## Crystals of space group P3m1: band gaps from calculation

VASP 6.6.1 calculations at the G0W0@r2SCAN level supplied the band gaps of the 10 crystals of space group P3m1 collected here. Before these calculations, the crystal structures were relaxed with HSE06. One column stands apart: the mean atomic mass follows from the composition, not from the calculations.

| crystal | band gap (eV) | mean atomic mass (u) |
|---|---|---|
| MgSnPbSe3 | 0.43 | 98 |
| GaAlSb2 | 1.04 | 85 |
| AlInSbAs | 0.72 | 85 |
| CdS | 2.01 | 72 |
| GaAlAs2 | 1.82 | 62 |
| ZnS | 3.43 | 49 |
| AlBAs2 | 0.87 | 47 |
| GaAlP2 | 2.38 | 40 |
| GaBN2 | 4.94 | 27 |
| ScBN2 | 3.11 | 21 |

Of all the crystals listed, GaBN2 has the largest band gap (4.94 eV) and MgSnPbSe3 the smallest band gap (0.43 eV). In most rows, band gap and mean atomic mass pull in opposite directions: a larger band gap usually comes with a lower mean atomic mass. The rule does not hold for every pair. CdS has a larger band gap than AlBAs2 (2.01 eV against 0.87 eV), yet a higher mean atomic mass (72 u against 47 u). Replacing one element, step by step, by the one below it in the same group lowers the band gap throughout: GaAlP2 2.38 eV, GaAlAs2 1.82 eV, GaAlSb2 1.04 eV. The 5 crystals that contain aluminium have a mean band gap of 1.37 eV, against 2.78 eV for the rest.